### Calculation of minimum direct gaps for crystals of space group C2/m

The minimum direct gaps of 9 crystals of space group C2/m have been calculated with LDA, using GPAW. The results are collected in the following table. The crystal structures had been relaxed with r2SCAN+D3(BJ) before these calculations were made. Unlike the other columns, the mean atomic mass follows directly from the formula.

\begin{tabular}{lrr}
\hline
crystal & minimum direct gap (eV) & mean atomic mass (u) \\
\hline
AlSe & 1.933 & 53 \\
Hf2SnS6 & 1.188 & 74 \\
S & 1.145 & 32 \\
Zr2Hf3S10 & 0.862 & 69 \\
ZrSn3S8 & 0.782 & 59 \\
Sn3Se4S2 & 0.747 & 82 \\
ZrHf2Se2S4 & 0.738 & 82 \\
InCuBr4 & 0.387 & 83 \\
ZrHfSe4 & 0.210 & 98 \\
\hline
\end{tabular}

For AlSe a minimum direct gap of 1.933 eV was obtained, the largest in the set, and for ZrHfSe4 one of 0.210 eV, the smallest. Crystals with a larger minimum direct gap tend to have a lower mean atomic mass. An exception is found in Hf2SnS6 and ZrSn3S8: the minimum direct gap of Hf2SnS6 is larger (1.188 eV against 0.782 eV), yet its mean atomic mass is higher (74 u against 59 u).